## Formation energy, maximum zone-centre phonon frequency without LO shift, mean nearest-neighbour distance and minimum optical phonon frequency computed for crystals of space group R3 that contain oxygen

The table lists the formation energy, maximum zone-centre phonon frequency without LO shift, mean nearest-neighbour distance and minimum optical phonon frequency of 16 crystals of space group R3 that contain oxygen. All values were calculated with SevenNet-0 in SevenNet.

```
crystal	formation energy (eV/atom)	max. phonon at Γ, no LO shift (cm⁻¹)	mean nearest-neighbour distance (Å)	min. optical phonon at Γ (cm⁻¹)
NaH6SO6F	-1.16	3462.5	1.1730	141.3
TaNbH2O6	-1.95	1496.8	1.5317	-1658.6
HfZn2SiO6	-2.36	771.9	1.8807	83.5
TiCu2SnO6	-1.53	619.1	1.9385	68.7
ScAlO3	-3.25	686.4	1.9457	186.6
ScAl2SbO6	-2.63	720.8	1.9575	96.8
Mg2HfGeO6	-2.66	667.6	1.9821	139.0
ScAlIn2O6	-2.40	623.1	2.0079	133.8
LuScAlInO6	-2.87	616.6	2.0114	105.3
NaNb2AgO6	-2.13	858.4	2.0162	71.3
AlIn3O6	-1.91	596.8	2.0207	123.3
HfZn2PbO6	-1.85	640.7	2.0438	59.3
MgZnSn2O6	-1.84	584.8	2.0629	117.3
AlBi3O6	-1.60	595.1	2.0779	72.0
MgCdSn2O6	-1.77	582.7	2.0861	112.1
Y3GaO6	-3.08	584.5	2.1190	141.4
```

The data show a tendency for the maximum zone-centre phonon frequency without LO shift and the mean nearest-neighbour distance to move in opposite directions. A crystal with a higher maximum zone-centre phonon frequency without LO shift mostly has a smaller mean nearest-neighbour distance. A counterexample is found in NaNb2AgO6 and TiCu2SnO6. With 858.4 cm⁻¹ against 619.1 cm⁻¹, NaNb2AgO6 has the higher maximum zone-centre phonon frequency without LO shift. With 2.0162 Å against 1.9385 Å, its mean nearest-neighbour distance is still larger than that of TiCu2SnO6. The comparison of HfZn2PbO6 with LuScAlInO6 gives a further counterexample. Although HfZn2PbO6 has a higher maximum zone-centre phonon frequency without LO shift than LuScAlInO6 (640.7 cm⁻¹ against 616.6 cm⁻¹), its mean nearest-neighbour distance is larger (2.0438 Å against 2.0114 Å). At 2.1190 Å, the mean nearest-neighbour distance of Y3GaO6 is the largest in the set. At 1.1730 Å, that of NaH6SO6F is the smallest. A negative value in the phonon table marks an imaginary frequency. Its presence means that this form of the structure is not stable.